Each of the 7 crystals that contain selenium below appears with its longitudinal speed of sound, formation energy and Debye temperature, computed with PET-OMAD-S in UPET.

| crystal | longitudinal speed of sound (km/s) | formation energy (eV/atom) | elastic Debye temperature (K) |
|---|---|---|---|
| Pb8Te7Se (Fmm2) | 2.66 | -0.3534 | 137.1 |
| AlInHgSe4 (I-4) | 3.04 | -0.5511 | 188.1 |
| Cd5TeSe4 (Imm2) | 3.45 | -0.5214 | 173.2 |
| Li2YSbTeSe3 (Pm) | 3.59 | -1.0867 | 232.1 |
| Cu3AsSe4 (P-43m) | 4.06 | -0.1229 | 217.9 |
| Zn2Cd3Se2S3 (Cm) | 4.18 | -0.6570 | 237.3 |
| Zn3SeS2 (Imm2) | 4.93 | -0.7718 | 317.6 |

Crystals with a higher Debye temperature mostly have a higher longitudinal speed of sound as well. For AlInHgSe4 and Cd5TeSe4, the tendency is reversed. Although AlInHgSe4 has the higher Debye temperature (188.1 K against 173.2 K), its longitudinal speed of sound of 3.04 km/s is lower than that of Cd5TeSe4, 3.45 km/s.